Here we have 7 films with (11-20) faces that contain carbon, and for each one the work function, surface energy and mean nearest-neighbour distance were calculated with r2SCAN, using the unnamed code.

| crystal | crystal structure | film | work function (eV) | surface energy (J/m²) | mean nearest-neighbour distance (Å) |
|---|---|---|---|---|---|
| Ge2Sn3C(11-20) | P3m1 | 6.1 Å | 4.571 | 0.5 | 2.38 |
| W2SiC(11-20) | P-6m2 | 5.9 Å | 4.351 | 2.7 | 2.17 |
| NbWCN(11-20) | P3m1 | 5.8 Å | 4.345 | 3.4 | 2.08 |
| TiCrC2(11-20) | R-3m | 4.4 Å | 4.321 | 3.1 | 1.98 |
| TaNbC2(11-20) | P-6m2 | 7.3 Å | 4.116 | 2.5 | 2.08 |
| TiNbC(11-20) | P3m1 | 4.6 Å | 3.441 | 2.9 | 2.04 |
| Nb3VC2(11-20) | P3m1 | 6.2 Å | 3.280 | 3.2 | 2.06 |

Ge2Sn3C(11-20) comes out with the largest work function in the table, 4.571 eV, while Nb3VC2(11-20) has the smallest, 3.280 eV. The mean nearest-neighbour distance and the work function go the same way on the whole, in that the larger the one, the larger the other, as a rule rather than without fail. The tendency does not hold for every pair. Nb3VC2(11-20) has the larger mean nearest-neighbour distance (2.06 Å against 1.98 Å for TiCrC2(11-20)), yet its work function of 3.280 eV is smaller than that of TiCrC2(11-20), at 4.321 eV.